Listed below are 8 films with (010) faces that contain oxygen, each with its ionisation energy, minimum direct gap and electron affinity as calculated with HSE06 in VASP 6.6.1. The structures used here had been relaxed beforehand with r2SCAN.

```
crystal          crystal structure    film  ionisation energy (eV)  minimum direct gap (eV)  electron affinity (eV)
V2O5(010)                     Pmmn  17.5 Å                   7.620                     2.88                    5.23
Ag2PdO2(010)                  Immm   4.5 Å                   5.555                     0.43                    5.12
TaVO5(010)                  P2_1/m   7.4 Å                   7.685                     3.20                    4.59
V2CdO6(010)                   C2/m   3.6 Å                   8.372                     4.14                    4.23
ZrGeO4(010)                 P2_1/c   7.0 Å                   8.555                     4.50                    4.05
TiO2(010)                     Pbcn   8.4 Å                   8.143                     4.13                    4.01
Na3In2CoO6(010)               C2/m   9.4 Å                   5.596                     2.93                    2.79
ScTaO4(010)                    P-1  15.3 Å                   4.567                     3.39                    1.18
```

At the top of the range in minimum direct gap stands ZrGeO4(010) with 4.50 eV, while Ag2PdO2(010), with 0.43 eV, sits at the bottom. Crystals with a larger minimum direct gap mostly have a higher ionisation energy as well. An exception appears with ScTaO4(010) and V2O5(010). Although ScTaO4(010) has the larger minimum direct gap (3.39 eV against 2.88 eV), its ionisation energy of 4.567 eV is lower than the 7.620 eV of V2O5(010). Similar in minimum direct gap (2.88 eV and 2.93 eV), the crystals V2O5(010) and Na3In2CoO6(010) nonetheless differ markedly in ionisation energy, at 7.620 eV and 5.596 eV.